For 12 crystals of space group P3m1 that contain nitrogen, band gaps were calculated with CP2K at the LDA level, and the results are collected below. As input, the calculations used structures previously relaxed with PBE. The column of mean atomic masses follows from each formula and needs no calculation.

```json
[
  {"crystal": "AlGaBN3", "band gap (eV)": 3.243, "mean atomic mass (u)": 24.92},
  {"crystal": "YAl2BN4", "band gap (eV)": 1.949, "mean atomic mass (u)": 26.21},
  {"crystal": "YAlN2", "band gap (eV)": 1.723, "mean atomic mass (u)": 35.98},
  {"crystal": "YAlGa4N6", "band gap (eV)": 1.714, "mean atomic mass (u)": 39.90},
  {"crystal": "Al3InB2N6", "band gap (eV)": 1.076, "mean atomic mass (u)": 25.12},
  {"crystal": "InAlN2", "band gap (eV)": 0.702, "mean atomic mass (u)": 42.45},
  {"crystal": "YScAlN3", "band gap (eV)": 0.247, "mean atomic mass (u)": 33.81},
  {"crystal": "B3Sb2N", "band gap (eV)": 0.000, "mean atomic mass (u)": 48.33},
  {"crystal": "CrMoN2", "band gap (eV)": 0.000, "mean atomic mass (u)": 43.99},
  {"crystal": "Mn2NCl", "band gap (eV)": 0.000, "mean atomic mass (u)": 39.83},
  {"crystal": "GaIn3N4", "band gap (eV)": 0.000, "mean atomic mass (u)": 58.78},
  {"crystal": "AlGa4SbN6", "band gap (eV)": 0.000, "mean atomic mass (u)": 42.64}
]
```

- Of the crystals listed, 8 contain aluminium. Their mean band gap is 1.332 eV, while the remaining ones average 0.000 eV.
- In general, the mean atomic mass is lower where the band gap is larger, with some exceptions.
- For YAlGa4N6 and YScAlN3, things go the other way: YAlGa4N6 leads in band gap with 1.714 eV against 0.247 eV, but its mean atomic mass is higher, at 39.90 u compared with 33.81 u.
- In the comparison of YAlN2 with Al3InB2N6, we found a further exception. Here YAlN2 has the larger band gap (1.723 eV versus 1.076 eV for Al3InB2N6), and still its mean atomic mass is higher (35.98 u versus 25.12 u).